So what's in the table: 16 crystals that contain gadolinium, with maximum atomic spin moment, density of states near the Fermi level, degree of spin polarisation near the Fermi level and formation energy for each, worked out using PBEsol in VASP.

| crystal | structure | max. spin moment of an atom (μB) | DOS within 0.2 eV of the Fermi level (states/eV per atom) | degree of spin polarisation (%) | formation energy (eV/atom) |
|---|---|---|---|---|---|
| GdGa | Cmcm | 6.92 | 0.837 | 3 | -0.65 |
| GdNiSi | P4/nmm | 6.90 | 0.813 | 13 | -0.82 |
| GdMn2 | cubic Laves | 6.87 | 1.552 | 2 | 0.16 |
| GdGa | R-3m | 6.84 | 0.793 | 26 | -0.40 |
| GdCoAgB2 | I-4m2 | 6.82 | 0.725 | 6 | -0.08 |
| LaGdRu4Si4 | Cmmm | 6.81 | 0.525 | 4 | -0.90 |
| GdN | NiAs type | 6.80 | 0.051 | 99 | -1.42 |
| GdAs | rock salt | 6.79 | 0.106 | 35 | -1.56 |
| GdNi2 | cubic Laves | 6.78 | 0.492 | 1 | -0.44 |
| LaGdNi4 | F-43m | 6.78 | 0.491 | 10 | -0.38 |
| Gd2AuAs4 | P-4m2 | 6.77 | 0.481 | 9 | -0.87 |
| GdMnInO4 | I4mm | 6.76 | 0.262 | 60 | -2.09 |
| LaGdSi4 | I-4m2 | 6.74 | 0.579 | 10 | -0.69 |
| GdScSi4 | I-4m2 | 6.73 | 0.421 | 15 | -0.55 |
| GdMgFe4 | F-43m | 6.70 | 1.150 | 30 | 0.03 |
| GdFe5 | P6/mmm | 6.69 | 0.935 | 3 | 0.00 |

The range of density of states near the Fermi level runs from 0.051 states/eV per atom for GdN up to 1.552 states/eV per atom for GdMn2. Roughly speaking, crystals with a higher formation energy tend to have a higher density of states near the Fermi level too. It doesn't hold for LaGdNi4 compared with GdNiSi. Its formation energy is higher (-0.38 eV/atom against -0.82 eV/atom), yet its density of states near the Fermi level, at 0.491 states/eV per atom, is lower than that of GdNiSi, at 0.813 states/eV per atom. GdScSi4 and LaGdRu4Si4 don't follow it either: GdScSi4 has the higher formation energy, -0.55 eV/atom to -0.90 eV/atom for LaGdRu4Si4, but a density of states near the Fermi level of 0.421 states/eV per atom, which is lower than the 0.525 states/eV per atom of LaGdRu4Si4.

Keep in mind that some of these crystals exist only on paper, and calculations of this kind can't say whether every one of them can be made.